The band gap and volume per atom of 15 crystals of space group R-3 are given below. These values come from calculations with r2SCAN in VASP 6.6.1. The mean atomic mass is not a calculated result. It follows directly from the chemical formula.

```json
[
  {"crystal": "CuAu5Sn6", "band gap (eV)": 0.00, "volume per atom (Å³)": 22.32, "mean atomic mass (u)": 146.72},
  {"crystal": "Pd3PtAs8", "band gap (eV)": 0.00, "volume per atom (Å³)": 18.20, "mean atomic mass (u)": 92.81},
  {"crystal": "Ni3PtAs8", "band gap (eV)": 0.00, "volume per atom (Å³)": 16.44, "mean atomic mass (u)": 80.88},
  {"crystal": "RbAsF6", "band gap (eV)": 6.47, "volume per atom (Å³)": 14.80, "mean atomic mass (u)": 34.30},
  {"crystal": "CdPbO3", "band gap (eV)": 0.23, "volume per atom (Å³)": 14.12, "mean atomic mass (u)": 73.52},
  {"crystal": "AgNbO3", "band gap (eV)": 2.65, "volume per atom (Å³)": 13.49, "mean atomic mass (u)": 49.75},
  {"crystal": "NaSbO3", "band gap (eV)": 3.56, "volume per atom (Å³)": 12.91, "mean atomic mass (u)": 38.55},
  {"crystal": "La2AlGaO6", "band gap (eV)": 4.77, "volume per atom (Å³)": 11.35, "mean atomic mass (u)": 47.05},
  {"crystal": "ScGaO3", "band gap (eV)": 4.91, "volume per atom (Å³)": 10.79, "mean atomic mass (u)": 32.54},
  {"crystal": "Nb3RuO8", "band gap (eV)": 0.00, "volume per atom (Å³)": 10.70, "mean atomic mass (u)": 42.32},
  {"crystal": "TiRuO3", "band gap (eV)": 0.44, "volume per atom (Å³)": 10.44, "mean atomic mass (u)": 39.39},
  {"crystal": "MgTiO3", "band gap (eV)": 4.03, "volume per atom (Å³)": 10.23, "mean atomic mass (u)": 24.03},
  {"crystal": "Mg6WSO12", "band gap (eV)": 3.41, "volume per atom (Å³)": 10.08, "mean atomic mass (u)": 27.69},
  {"crystal": "Li6WO6", "band gap (eV)": 3.65, "volume per atom (Å³)": 9.76, "mean atomic mass (u)": 24.73},
  {"crystal": "Li2MgC2O6", "band gap (eV)": 5.20, "volume per atom (Å³)": 9.01, "mean atomic mass (u)": 14.38}
]
```

There is a general trend between the band gap and the mean atomic mass. It is not strict, but a larger band gap mostly means a lower mean atomic mass. An exception to the trend: RbAsF6 has a larger band gap than MgTiO3 (6.47 eV against 4.03 eV), but a higher mean atomic mass (34.30 u against 24.03 u).

Not every crystal in this list may be possible to make. Calculations of this kind do not answer that question. Some exist only on paper.